Calculated maximum atomic spin moment, change in volume per atom and gap between filled and empty levels of point defects in crystals that contain germanium

Below are 8 point defects in crystals that contain germanium with their maximum atomic spin moment, change in volume per atom and gap between filled and empty levels. Each value was computed in the unnamed code at the r2SCAN level.

```
crystal    crystal structure                      defect  max. spin moment of an atom (μB)  change in volume (%)  gap between filled and empty levels (eV)
CaTiGeO5                C2/c   V-doped, cell of 32 atoms                              0.84                 −1.04                                     1.167
Sr2GeO4                 Ama2   Y-doped, cell of 28 atoms                              0.19                  0.58                                     0.913
Ge3N4                 P6_3/m                    8.33% Ag                              0.55                  1.10                                     0.462
GeO2                  P3_121                    16.7% Ni                              2.09                  0.23                                     0.359
ZnCu2GeS4              I-42m                    3.12% Cl                              0.20                  0.88                                     0.344
Sr3GeO5                P-43m  Al-doped, cell of 36 atoms                              0.24                 −0.76                                     0.000
GeTe                     R3m                    12.5% Cr                              3.98                 −3.85                                     0.000
Si5GeN8                  I-4                      10% Al                              0.07                  1.49                                     0.000
```

Among the 4 crystals that contain oxygen, the mean gap between filled and empty levels is 0.610 eV. Among the others it is 0.202 eV. Sorting by gap between filled and empty levels does not sort the maximum atomic spin moment in any clear way.